Density of states near the Fermi level, mean nearest-neighbour distance and degree of spin polarisation near the Fermi level of crystals of space group R-3m from calculation

We calculate the density of states near the Fermi level, mean nearest-neighbour distance and degree of spin polarisation near the Fermi level of 8 crystals of space group R-3m with PBEsol, using VASP, and collect the results in the table below.

| crystal | DOS within 0.2 eV of the Fermi level (states/eV per atom) | mean nearest-neighbour distance (Å) | degree of spin polarisation (%) |
|---|---|---|---|
| TiAl3Co3Mo | 0.745 | 2.58 | 18.33 |
| CrFe3 | 1.135 | 2.41 | 21.96 |
| CrFeRh4Ge2 | 1.000 | 2.55 | 22.67 |
| Fe2Ni3 | 0.882 | 2.46 | 49.60 |
| LaSm | 4.552 | 3.61 | 70.68 |
| TiTaO4 | 0.685 | 2.08 | 90.42 |
| TiNbO4 | 0.625 | 2.10 | 91.97 |
| TiVO4 | 0.525 | 2.04 | 100.00 |

Of all entries, TiVO4 shows the highest degree of spin polarisation near the Fermi level (100.00 %) and TiAl3Co3Mo the lowest (18.33 %). Sort the table by mean nearest-neighbour distance, and the degree of spin polarisation near the Fermi level mostly decreases along it. The tendency breaks for LaSm and CrFe3. With 3.61 Å against 2.41 Å, the mean nearest-neighbour distance of LaSm is larger, yet its degree of spin polarisation near the Fermi level (70.68 %) is higher than that of CrFe3 (21.96 %). The 3 crystals that contain oxygen have a mean degree of spin polarisation near the Fermi level of 94.13 %. The others average 36.65 %. The series TiVO4 100.00 %, TiNbO4 91.97 %, TiTaO4 90.42 % replaces one element by the next one down its group. The degree of spin polarisation near the Fermi level drops at each step.